### Bulk modulus and linear thermal expansion coefficient at 300 K of crystals of four elements

We calculated bulk modulus and linear thermal expansion coefficient at 300 K for 10 crystals of four elements. All values come from PET-OMAD-S calculations carried out in UPET.

| crystal | structure | bulk modulus (GPa) | linear thermal expansion at 300 K (×10⁻⁶/K) |
|---|---|---|---|
| GaInAsP | R3m | 63 | 5 |
| Mg2TiSiO6 | R3 | 181 | 7 |
| TiNiRuSi2 | I-4m2 | 181 | 9 |
| Zr3TiNi4Sn4 | P-43m | 127 | 9 |
| Li2Al2SiGe | P-4m2 | 61 | 13 |
| Ba2ZnTeO6 | Fm-3m | 126 | 14 |
| Ca2MgCd3Sb4 | Cm | 43 | 17 |
| Mg4Cu4SnSb3 | P-43m | 69 | 18 |
| SrCaBrN | P2/m | 51 | 18 |
| Na2In2Se3S | Cm | 42 | 23 |

Of the crystals in the table, 3 contain titanium. Their mean bulk modulus is 163 GPa, against 65 GPa for the others. Crystals with a higher bulk modulus tend to have a smaller linear thermal expansion coefficient at 300 K, though not in every case. A departure from this pattern is seen for TiNiRuSi2 and GaInAsP. Their bulk moduli are 181 GPa and 63 GPa, so TiNiRuSi2 has the higher bulk modulus, but the linear thermal expansion coefficients at 300 K are 9 ×10⁻⁶/K and 5 ×10⁻⁶/K, so the linear thermal expansion coefficient at 300 K of TiNiRuSi2 is larger.